For 8 crystals of the CsCl type I give here the density and entropy at 298 K. The values come from my own calculations with PET-OMAD-S, run in UPET 0.3.1.

\begin{tabular}{lrr}
\hline
crystal & density (g/cm³) & entropy at 298 K (J/(K·mol of atoms)) \\
\hline
ScAl & 3.2 & 26.45 \\
LiMg & 1.3 & 27.65 \\
YAl & 4.3 & 32.55 \\
GaRh & 10.7 & 33.52 \\
ScCd & 6.2 & 39.74 \\
CaPd & 5.8 & 42.34 \\
CaTl & 7.2 & 48.05 \\
YAu & 10.6 & 50.12 \\
\hline
\end{tabular}

No crystal here exceeds the density of GaRh, which is 10.7 g/cm³, and none falls below that of LiMg, which is 1.3 g/cm³. Where one crystal has a higher entropy at 298 K than another, its density is usually higher too. The tendency does not hold for CaPd and GaRh: with 42.34 J/(K·mol of atoms) the entropy at 298 K of CaPd is higher than the 33.52 J/(K·mol of atoms) of GaRh, while the density of CaPd, 5.8 g/cm³, is lower than that of GaRh, 10.7 g/cm³.